## Crystals of four elements: minimum optical phonon frequency and volume per atom

This table covers 12 crystals of four elements. Listed are minimum optical phonon frequency and volume per atom, calculated at the PET-MAD-S 1.6 level with UPET. The mean atomic mass column is derived from the formula and was not calculated.

| crystal | structure | mean atomic mass (u) | min. optical phonon at Γ (cm⁻¹) | volume per atom (Å³) |
|---|---|---|---|---|
| Al3Ga3As2N4 | P3m1 | 41.33 | 49.67 | 14.122 |
| Ga2CuSnN4 | P-6m2 | 47.22 | 42.05 | 12.041 |
| Al3In2As2P3 | R3m | 55.34 | 42.66 | 23.515 |
| K6NbVSe8 | R3 | 63.14 | 19.74 | 31.879 |
| TaNbCN | Imm2 | 74.97 | 126.40 | 11.209 |
| ZrHf2VSi4 | Pmm2 | 76.44 | -40.84 | 16.706 |
| Zn5HgTe3S3 | P3m1 | 83.87 | 23.82 | 25.055 |
| ZrHf2TiN2 | Amm2 | 87.35 | 42.20 | 14.747 |
| TiAlRuW | F-43m | 89.94 | 121.57 | 14.850 |
| Mg2HgTe2Se | I-4m2 | 97.23 | 29.76 | 31.714 |
| BiSb3Te4Se2 | Imm2 | 124.26 | -27.70 | 30.748 |
| SnPb3Te2Se2 | Pmmm | 144.18 | -71.57 | 31.987 |

Minimum optical phonon frequency generally runs against volume per atom: crystals whose volume per atom is larger mostly have a lower minimum optical phonon frequency. Mg2HgTe2Se and ZrHf2VSi4 run against this tendency. Mg2HgTe2Se has the larger volume per atom, 31.714 Å³ against 16.706 Å³, yet its minimum optical phonon frequency is higher: 29.76 cm⁻¹ against -40.84 cm⁻¹. The table lists imaginary phonon frequencies as negative values. Any such value indicates that the structure, as given, is not stable.